Using LDA in VASP, we calculated the work function, density of states near the Fermi level and net spin moment per atom of 9 films with (11-20) faces, which the table below summarizes. All structures used here were relaxed beforehand with PBEsol.

| crystal | crystal structure | film | work function (eV) | DOS within 0.2 eV of the Fermi level (states/eV per atom) | net moment per atom (μB) |
|---|---|---|---|---|---|
| Al2Co(11-20) | CdI2 type | 6.9 Å | 4.3 | 0.907 | 0.22 |
| MnBi(11-20) | NiAs type | 4.2 Å | 4.4 | 0.805 | 1.50 |
| ZnCrTe2(11-20) | R-3m | 7.9 Å | 4.5 | 0.513 | 0.94 |
| FeNi(11-20) | WC type | 8.6 Å | 4.6 | 1.145 | 1.65 |
| Cr2SbTe(11-20) | P-6m2 | 8.0 Å | 4.7 | 0.626 | 1.51 |
| CoNi(11-20) | WC type | 8.6 Å | 4.9 | 1.474 | 1.19 |
| Ni(11-20) | hcp | 3.7 Å | 4.9 | 1.834 | 0.69 |
| CoNiPd(11-20) | – | 8 Å, Pd at the surface | 4.9 | 1.304 | 0.92 |
| CoPt(11-20) | WC type | 8.0 Å | 5.4 | 1.463 | 1.13 |

Crystals with a larger work function tend to have a higher density of states near the Fermi level as well. The trend does not hold for ZnCrTe2(11-20) and Al2Co(11-20). Although the work function of ZnCrTe2(11-20) is larger (4.5 eV compared with 4.3 eV), its density of states near the Fermi level is lower, at 0.513 states/eV per atom against 0.907 states/eV per atom. Crystals that contain nickel, 4 in number, have a mean density of states near the Fermi level of 1.439 states/eV per atom, whereas the others have one of 0.863 states/eV per atom. Values of the density of states near the Fermi level lie between 0.513 states/eV per atom, for ZnCrTe2(11-20), and 1.834 states/eV per atom, for Ni(11-20).